**Table of mean nearest-neighbour distance and density for crystals that contain silicon**

This section reports mean nearest-neighbour distance and density of 12 crystals that contain silicon, computed with r2SCAN in the unnamed plane-wave code. The mean atomic mass is not a calculated quantity. It follows directly from the chemical formula.

| crystal | structure | mean nearest-neighbour distance (Å) | density (g/cm³) | mean atomic mass (u) |
|---|---|---|---|---|
| Mg3ZnSi2 | Pn-3m | 2.694 | 2.68 | 32.4 |
| Si7Sn | Pmm2 | 2.383 | 3.01 | 39.4 |
| SiGe | Cm | 2.383 | 3.92 | 50.4 |
| LaAlSi2 | P-3m1 | 2.644 | 4.24 | 55.5 |
| LuScSi2O7 | C2 | 1.721 | 4.89 | 35.3 |
| Sr2SiGeN4 | I-4 | 1.983 | 5.03 | 41.5 |
| Co3RuSi8 | R-3m | 2.291 | 5.32 | 41.9 |
| HfTiSi2 | Cmmm | 2.635 | 7.36 | 70.6 |
| CrCo2Si | Heusler | 2.420 | 7.53 | 49.5 |
| TiPtSi | Pnma | 2.469 | 10.17 | 90.3 |
| Hf6CoNi3Si6 | Cm | 2.439 | 10.18 | 92.2 |
| TaSi | rock salt | 2.564 | 10.30 | 104.5 |

The highest density in the table belongs to TaSi (10.30 g/cm³), the lowest to Mg3ZnSi2 (2.68 g/cm³). The density and the mean atomic mass broadly rise together: a higher density usually comes with a higher mean atomic mass. A counterexample is Sr2SiGeN4 against SiGe: its density is higher (5.03 g/cm³ against 3.92 g/cm³), but its mean atomic mass of 41.5 u is lower than the 50.4 u of SiGe. Despite its heavier atoms, SiGe has the lower density. Its atoms take up more room (21.349 Å³ against 13.710 Å³ for Sr2SiGeN4), and density is mean atomic mass divided by volume per atom.